# Table: shear modulus, density, formation energy and bulk modulus for crystals of four elements

The table lists 13 crystals of four elements. For each, the shear modulus, density, formation energy and bulk modulus come from PET-MAD-S 1.6 calculations run in UPET.

```
crystal,shear modulus (GPa),density (g/cm³),formation energy (eV/atom),bulk modulus (GPa)
Zn5HgTe4Se2 (P3m1),22.5,5.986,-0.57,48
AlGaInH9 (P3m1),35.9,2.689,0.20,56
Nb2Mo2CN3 (P3m1),182.8,8.475,-0.70,262
Cd3Hg2Te4S (Cm),12.8,6.405,-0.44,40
In2CuSbS2 (I-4m2),20.7,5.237,-0.42,57
AlIn3SbAs3 (P3m1),25.8,5.228,-0.33,55
Sn6Te2Se3S (C2/m),22.1,5.962,-0.35,44
CdHg2Te2S (P3m1),12.1,6.915,-0.35,43
Ta2Nb2P3N (C2),129.0,9.273,-0.91,204
Hf4PdPt3Ge4 (P-43m),55.7,12.313,-0.97,151
WMoP3N (Cm),118.1,7.949,-0.28,161
AlIn2B3As6 (Cm),51.1,5.257,-0.02,82
Zr2Hf2CN2 (P2),137.8,9.906,-1.51,183
```

Hf4PdPt3Ge4 has the highest density in the table (12.313 g/cm³). The lowest density belongs to AlGaInH9 (2.689 g/cm³). As a tendency, a higher formation energy goes with a lower density.

WMoP3N and In2CuSbS2 go against this. The formation energy of WMoP3N is higher (-0.28 eV/atom against -0.42 eV/atom), but its density is higher (7.949 g/cm³ against 5.237 g/cm³). Averaged over the 4 crystals that contain indium, the density is 4.603 g/cm³, against 8.132 g/cm³ for the rest.